The table gives the surface energy, maximum atomic spin moment and work function calculated for 20 films that contain manganese. The calculations were performed with Quantum ESPRESSO 7.5 at the LDA level.

```json
[
  {"crystal": "MnIr(110)", "crystal structure": "P4/mmm", "film": "9.2 Å", "surface energy (J/m²)": 3.8, "max. spin moment of an atom (μB)": 3.112, "work function (eV)": 5.263},
  {"crystal": "MnW3(0001)", "crystal structure": "R-3m", "film": "5.3 Å", "surface energy (J/m²)": 3.6, "max. spin moment of an atom (μB)": 2.213, "work function (eV)": 4.410},
  {"crystal": "TiMnCo2(110)", "crystal structure": "Heusler", "film": "6.0 Å", "surface energy (J/m²)": 2.6, "max. spin moment of an atom (μB)": 2.989, "work function (eV)": 4.787},
  {"crystal": "MnRh(110)", "crystal structure": "CsCl type", "film": "8.4 Å", "surface energy (J/m²)": 2.4, "max. spin moment of an atom (μB)": 3.421, "work function (eV)": 5.021},
  {"crystal": "MnNiP(010)", "crystal structure": "Pnma", "film": "3.4 Å", "surface energy (J/m²)": 2.4, "max. spin moment of an atom (μB)": 2.602, "work function (eV)": 4.983},
  {"crystal": "MnPt3(111)", "crystal structure": "Cu3Au type", "film": "6.7 Å", "surface energy (J/m²)": 2.2, "max. spin moment of an atom (μB)": 3.752, "work function (eV)": 5.698},
  {"crystal": "MnGe(001)", "crystal structure": "P2_13", "film": "6.9 Å", "surface energy (J/m²)": 1.9, "max. spin moment of an atom (μB)": 2.474, "work function (eV)": 4.572},
  {"crystal": "MnGa(110)", "crystal structure": "P4/mmm", "film": "11.3 Å", "surface energy (J/m²)": 1.9, "max. spin moment of an atom (μB)": 2.510, "work function (eV)": 4.690},
  {"crystal": "MnPdGe(10-10)", "crystal structure": "P-62m", "film": "4.0 Å", "surface energy (J/m²)": 1.8, "max. spin moment of an atom (μB)": 3.572, "work function (eV)": 4.811},
  {"crystal": "MnO2(100)", "crystal structure": "Pnma", "film": "18.1 Å", "surface energy (J/m²)": 1.4, "max. spin moment of an atom (μB)": 2.334, "work function (eV)": 6.837},
  {"crystal": "MnGaSn(100)", "crystal structure": "P4/nmm", "film": "4.0 Å", "surface energy (J/m²)": 1.3, "max. spin moment of an atom (μB)": 2.645, "work function (eV)": 4.539},
  {"crystal": "MnNi2Sb(110)", "crystal structure": "Heusler", "film": "8.3 Å", "surface energy (J/m²)": 1.3, "max. spin moment of an atom (μB)": 3.557, "work function (eV)": 4.689},
  {"crystal": "TaMnGe4(100)", "crystal structure": "C2/m", "film": "16.3 Å", "surface energy (J/m²)": 1.3, "max. spin moment of an atom (μB)": 1.287, "work function (eV)": 4.897},
  {"crystal": "MnCrGe2(110)", "crystal structure": "Heusler", "film": "4.1 Å", "surface energy (J/m²)": 1.2, "max. spin moment of an atom (μB)": 2.379, "work function (eV)": 4.896},
  {"crystal": "MnBi(11-20)", "crystal structure": "NiAs type", "film": "6.2 Å", "surface energy (J/m²)": 1.1, "max. spin moment of an atom (μB)": 3.543, "work function (eV)": 4.392},
  {"crystal": "MnTe(11-20)", "crystal structure": "NiAs type", "film": "6.1 Å", "surface energy (J/m²)": 1.0, "max. spin moment of an atom (μB)": 2.638, "work function (eV)": 4.599},
  {"crystal": "MnS(110)", "crystal structure": "rock salt", "film": "5.1 Å", "surface energy (J/m²)": 0.9, "max. spin moment of an atom (μB)": 2.807, "work function (eV)": 4.628},
  {"crystal": "MnSiSb2(11-20)", "crystal structure": "P3m1", "film": "4.0 Å", "surface energy (J/m²)": 0.6, "max. spin moment of an atom (μB)": 3.406, "work function (eV)": 5.004},
  {"crystal": "Mn3SeS2(010)", "crystal structure": "Immm", "film": "4.9 Å", "surface energy (J/m²)": 0.5, "max. spin moment of an atom (μB)": 3.448, "work function (eV)": 4.667},
  {"crystal": "MnCdTe2(11-20)", "crystal structure": "P-3m1", "film": "8.1 Å", "surface energy (J/m²)": 0.4, "max. spin moment of an atom (μB)": 4.172, "work function (eV)": 5.059}
]
```

No consistent trend linking the maximum atomic spin moment to the surface energy can be identified from the values listed.